Band gap, electron affinity and ionisation energy for single layers

Using revTPSS as implemented in VASP, the band gap, electron affinity and ionisation energy were calculated for 9 single layers. The results are shown below. The crystal structures used here had been relaxed beforehand with PBE+D3(BJ).

| crystal | band gap (eV) | electron affinity (eV) | ionisation energy (eV) |
|---|---|---|---|
| PtO2 | 1.876 | 5.178 | 7.1 |
| WSe2 | 1.681 | 3.470 | 5.2 |
| ZrHfS4 | 1.146 | 5.290 | 6.4 |
| MnBi2Te4 | 0.806 | 3.982 | 4.8 |
| ZrSnS4 | 0.349 | 6.255 | 6.6 |
| Bi2Sb2Te3S3 | 0.778 | 4.700 | 5.5 |
| SnS2 | 1.673 | 5.155 | 6.8 |
| SnO | 2.545 | 2.947 | 5.5 |
| MoSe2 | 1.563 | 3.815 | 5.4 |

The highest ionisation energy in the table is that of PtO2, at 7.1 eV. At the other end stands MnBi2Te4, with 4.8 eV. If we order the crystals by electron affinity, the ionisation energy mostly increases along the list as well. A case that runs against it is MnBi2Te4, whose electron affinity of 3.982 eV exceeds the 2.947 eV of SnO, while its ionisation energy of 4.8 eV is lower than the value for SnO, 5.5 eV.